## Computed maximum zone-centre phonon frequency without LO shift and elastic constant C44 for crystals that contain selenium

The maximum zone-centre phonon frequency without LO shift and elastic constant C44 reported here for 8 crystals that contain selenium are calculated values. I obtained them with PBE+D3(BJ), as implemented in VASP, and list them in the table.

| crystal | structure | max. phonon at Γ, no LO shift (cm⁻¹) | C44 (GPa) |
|---|---|---|---|
| BiAsTeSe2 | R3m | 198 | 35.54 |
| Ga2TeSe | P3m1 | 287 | 11.18 |
| GaSe | P-6m2 | 303 | 10.61 |
| HfSn3Se6S2 | P3m1 | 315 | 10.58 |
| HgSe | P3_221 | 208 | 19.32 |
| Hf3Se5S | P3m1 | 302 | 13.74 |
| TaWSe3S | P3m1 | 398 | 15.62 |
| WSeS | P-6m2 | 427 | 22.78 |

The elastic constant C44 and the maximum zone-centre phonon frequency without LO shift show no consistent relation across these crystals. The 4 crystals that contain sulfur have a mean maximum zone-centre phonon frequency without LO shift of 360 cm⁻¹, compared with 249 cm⁻¹ for the remaining ones. The calculated maximum zone-centre phonon frequency without LO shift is lowest for BiAsTeSe2, with 198 cm⁻¹, and highest for WSeS, with 427 cm⁻¹.